# On the density of states near the Fermi level and maximum atomic spin moment of point defects in crystals that contain copper

Below are density of states near the Fermi level and maximum atomic spin moment of 8 point defects in crystals that contain copper, all computed with r2SCAN using the unnamed code.

| crystal | crystal structure | defect | DOS within 0.4 eV of the Fermi level (states/eV per atom) | max. spin moment of an atom (μB) |
|---|---|---|---|---|
| Al7Co2Cu2Ru4 | Cm | 25% Mo | 0.46 | 2.1 |
| CdCu3O4 | P3m1 | Cu vacancy (site 3 of 3), cell of 31 atoms | 0.54 | 0.7 |
| Cu3Sn | P6_3/mmc | 8.33% Mn | 0.27 | 3.8 |
| Al2CuO4 | spinel | Ge-doped, cell of 28 atoms | 0.25 | 0.6 |
| NiCu3 | Fm-3m | Mn-doped, cell of 32 atoms | 0.46 | 3.8 |
| CuAu | P4/mmm | Mn-doped, cell of 32 atoms | 0.28 | 4.3 |
| Al2NiCu | Cm | 25% Fe | 0.30 | 1.9 |
| CuO | P6_3mc | B-doped, cell of 36 atoms | 0.56 | 0.7 |

With 4.3 μB, Mn-doped CuAu tops the table in maximum atomic spin moment. At the bottom is Ge-doped Al2CuO4, with 0.6 μB. Across these crystals, the maximum atomic spin moment says little about the density of states near the Fermi level. Mean maximum atomic spin moment: 0.7 μB for the 3 crystals that contain oxygen, 3.2 μB for the others.